This page collects calculated minimum optical phonon frequencies for 18 crystals that contain hafnium. The calculations used revPBE as implemented in SIESTA. Only the mean atomic mass is not a calculated value. It is derived from the formula.

| crystal | mean atomic mass (u) | min. optical phonon at Γ (cm⁻¹) |
|---|---|---|
| HfGeO4 (Cmmm) | 52.52 | 124 |
| HfTiN2 (P4/mmm) | 63.59 | 193 |
| HfAu2 (I4/mmm) | 190.81 | 101 |
| HfNb2O6 (C222) | 51.14 | 39 |
| ZrHf3O8 (P-43m) | 62.89 | -137 |
| Hf3NbO8 (I-42m) | 63.03 | -45 |
| SrHfP2 (R-3m) | 82.01 | 96 |
| HfV2 (cubic Laves) | 93.46 | -103 |
| HfTa2 (cubic Laves) | 180.13 | -26 |
| HfCr2 (cubic Laves) | 94.16 | 160 |
| Zr4HfN5 (I4/m) | 61.34 | 125 |
| HfIr3 (Cu3Au type) | 188.79 | 132 |
| HfSiO4 (Cmmm) | 45.10 | 141 |
| Hf2Au (I4/mmm) | 184.65 | 87 |
| HfTaC2 (P4/mmm) | 95.87 | 154 |
| ZrHfN2 (P4/mmm) | 74.43 | 171 |
| Hf2SN2 (P6_3/mmc) | 83.41 | 45 |
| HfSnO4 (Cmmm) | 60.20 | 113 |

HfTiN2 has the highest minimum optical phonon frequency, at 193 cm⁻¹. ZrHf3O8 has the lowest, at -137 cm⁻¹. No clear trend connects the minimum optical phonon frequency with the mean atomic mass here. In the series HfSiO4 141 cm⁻¹, HfGeO4 124 cm⁻¹, HfSnO4 113 cm⁻¹, each step down the group gives a lower minimum optical phonon frequency. Phonon frequencies below zero are imaginary frequencies written with a minus sign. Any such value means this form of the structure is unstable.